We calculate the density of states near the Fermi level and maximum shift of a host atom of 9 carbon interstitials with PBE, using VASP 6.6.1, and collect the results in the table below.

| crystal | crystal structure | defect | DOS within 0.4 eV of the Fermi level (states/eV per atom) | max. shift of a host atom (Å) |
|---|---|---|---|---|
| YB6 | Pm-3m | C interstitial, cell of 29 atoms | 0.101 | 0.418 |
| HfN | rock salt | C interstitial, cell of 33 atoms | 0.275 | 1.399 |
| Al3Cu2 | P-3m1 | C interstitial, cell of 31 atoms | 0.291 | 0.390 |
| TaWB2 | R-3m | C interstitial, cell of 29 atoms | 0.302 | 0.386 |
| ZrTa5C6 | P-3m1 | C interstitial, cell of 37 atoms | 0.303 | 0.380 |
| WP | WC type | C interstitial, cell of 37 atoms | 0.403 | 0.166 |
| WN | WC type | C interstitial, cell of 37 atoms | 0.472 | 0.680 |
| W | bcc | C interstitial, cell of 33 atoms | 0.509 | 0.354 |
| MnNi3 | Cu3Au type | C interstitial, cell of 33 atoms | 0.875 | 0.077 |

- The largest value of the maximum shift of a host atom belongs to the C interstitial in HfN (1.399 Å) and the smallest to the C interstitial in MnNi3 (0.077 Å).
- In most cases a larger maximum shift of a host atom comes with a lower density of states near the Fermi level.
- A comparison of the C interstitial in WN and the C interstitial in TaWB2 runs against this tendency. The C interstitial in WN has the larger maximum shift of a host atom of the two (0.680 Å against 0.386 Å), while its density of states near the Fermi level (0.472 states/eV per atom) is higher than that of the C interstitial in TaWB2 (0.302 states/eV per atom).